The table below lists the band gaps of 18 crystals that contain selenium, calculated with optB86b-vdW in VASP 6.6.1. Before these calculations, the structures were relaxed with rev-vdW-DF2. The column for mean atomic mass needs no calculation, since it follows from the chemical formula.

\begin{tabular}{lrrr}
\hline
crystal & structure & band gap (eV) & mean atomic mass (u) \\
\hline
Zr2SeS3 & P3m1 & 0.00 & 59.60 \\
TiMoTe3Se & P3m1 & 0.00 & 100.93 \\
Sn2SeS3 & P3m1 & 0.00 & 68.76 \\
Ti2Mo2Te7Se & P3m1 & 0.00 & 104.98 \\
PtSeS & C2/m & 0.00 & 102.04 \\
Pd2TeSe3 & Pc & 0.00 & 96.23 \\
NbW2MoSe8 & Pmm2 & 0.00 & 99.03 \\
ZrSe2 & CdI2 type & 0.20 & 83.06 \\
GeSnSe2 & Cmc2\_1 & 0.25 & 87.32 \\
WMoSe2S2 & P-6m2 & 0.61 & 83.64 \\
WMoSe2S2 & P3m1 & 0.62 & 83.64 \\
GeSe & Pnma & 0.64 & 75.80 \\
MoTeSe & C2/m & 0.70 & 100.84 \\
Mo2Te3Se & Imm2 & 0.74 & 108.95 \\
Mo2SeS3 & P3m1 & 0.80 & 61.18 \\
Ge2SeS & Pmc2\_1 & 0.83 & 64.07 \\
WTeSe & Imm2 & 0.87 & 130.14 \\
W2SeS3 & P3m1 & 0.94 & 90.47 \\
\hline
\end{tabular}

For the crystals listed, the band gap and the mean atomic mass appear to be unrelated in any clear way.